For 8 films with (111) faces, the electron affinity, minimum direct gap and ionisation energy were calculated with HSE06@PBE using GPAW. The values are given below. Geometries were taken from a previous relaxation with PBE.

```
crystal        crystal structure                    film  electron affinity (eV)  minimum direct gap (eV)  ionisation energy (eV)
CdF2(111)               fluorite                  15.9 Å                     5.0                    5.303                   9.980
K2PdCl6(111)               Fm-3m                   5.7 Å                     5.2                    2.743                   7.889
Rb2TeCl6(111)              Fm-3m                   6.1 Å                     3.2                    3.812                   6.742
Cs2SnI6(111)               Fm-3m                  20.9 Å                     5.2                    1.113                   6.342
Si(111)                  diamond        12.6 Å, H-capped                     3.5                    2.345                   5.109
RbNaS(111)                     –  9 Å, Na at the surface                     2.3                    2.707                   4.871
C(111)                   diamond        14.4 Å, H-capped                     0.7                    3.323                   4.038
Mg2Ge(111)          antifluorite                  14.8 Å                     2.6                    1.250                   3.492
```

Where a crystal has a larger electron affinity than another, its ionisation energy is in most cases higher as well. An exception is found for Cs2SnI6(111) and CdF2(111): Cs2SnI6(111) has the larger electron affinity of the two (5.2 eV against 5.0 eV), yet its ionisation energy is lower (6.342 eV against 9.980 eV).